Values of electron affinity, ionisation energy and surface energy for 7 films with (001) faces that contain silicon follow. They were calculated with PBEsol in GPAW.

| crystal | crystal structure | film | electron affinity (eV) | ionisation energy (eV) | surface energy (J/m²) |
|---|---|---|---|---|---|
| SiO2(001) | P4_12_12 | 5.2 Å | 4.6 | 7.93 | 2.04 |
| ZrSiO4(001) | I4_1/a | 7.8 Å | 3.3 | 7.45 | 1.09 |
| SiGeN2O(001) | P2_1 | 4.8 Å | 4.0 | 6.55 | 1.56 |
| MgSiO3(001) | C2/c | 4.9 Å | 2.4 | 5.79 | 1.07 |
| PdRuSi2(001) | P2_1 | 4.7 Å | 4.8 | 4.84 | 1.42 |
| Mg6SiSn2(001) | Immm | 14.0 Å | 3.8 | 3.92 | 0.70 |
| CaMgSi(001) | Pnma | 16.5 Å | 2.5 | 2.61 | 0.96 |

SiO2(001) has the highest surface energy (2.04 J/m²), Mg6SiSn2(001) the lowest surface energy (0.70 J/m²). Where the surface energy is higher, the ionisation energy is mostly higher as well. SiGeN2O(001) is an exception: its surface energy is higher than that of ZrSiO4(001) (1.56 J/m² against 1.09 J/m²), yet its ionisation energy is lower (6.55 eV against 7.45 eV). The mean surface energy is 0.91 J/m² among the 3 crystals that contain magnesium and 1.53 J/m² among the others.